Using GPAW 26.7.0 and PBE, the formation energy, volume per atom, density of states near the Fermi level and Fermi velocity were calculated for 11 crystals that contain tantalum, as listed in the table below.

| crystal | formation energy (eV/atom) | volume per atom (Å³) | DOS within 0.2 eV of the Fermi level (states/eV per atom) | mean Fermi velocity (×10⁵ m/s) |
|---|---|---|---|---|
| TiTa (R-3m) | 0.14 | 18.082 | 1.5 | 4.0 |
| TaVMo (P3m1) | -0.06 | 15.874 | 1.1 | 3.7 |
| ZrTaSe2 (P-6m2) | -0.52 | 21.767 | 1.0 | 2.5 |
| TaAs (rock salt) | 0.03 | 18.305 | 0.8 | 5.9 |
| TiTaGe2 (P4/mmm) | -0.16 | 16.415 | 0.8 | 4.0 |
| TaCu2Ru (P4/mmm) | -0.02 | 13.980 | 0.7 | 3.5 |
| TaAlCoRu (P4mm) | -0.48 | 14.105 | 0.6 | 2.8 |
| TaNi2 (I4/mmm) | -0.34 | 13.276 | 0.4 | 4.1 |
| TaNbN2 (P4/mmm) | -0.93 | 10.744 | 0.4 | 8.4 |
| HfTaC2 (R3m) | -0.25 | 15.066 | 0.4 | 5.1 |
| TiTaC2 (P-6m2) | -0.62 | 12.691 | 0.3 | 5.8 |

The formation energy ranges from -0.93 eV/atom for TaNbN2 up to 0.14 eV/atom for TiTa. A higher formation energy tends to come with a higher density of states near the Fermi level in this table. It does not hold for TaCu2Ru and ZrTaSe2. Here the crystal with the higher formation energy, TaCu2Ru (-0.02 eV/atom against -0.52 eV/atom), is also the one whose density of states near the Fermi level is lower (0.7 states/eV per atom against 1.0 states/eV per atom). Likewise, TaAs does not follow the pattern relative to TaVMo. Its formation energy is higher (0.03 eV/atom, compared with -0.06 eV/atom for TaVMo), and yet its density of states near the Fermi level of 0.8 states/eV per atom is lower than the value of 1.1 states/eV per atom for TaVMo.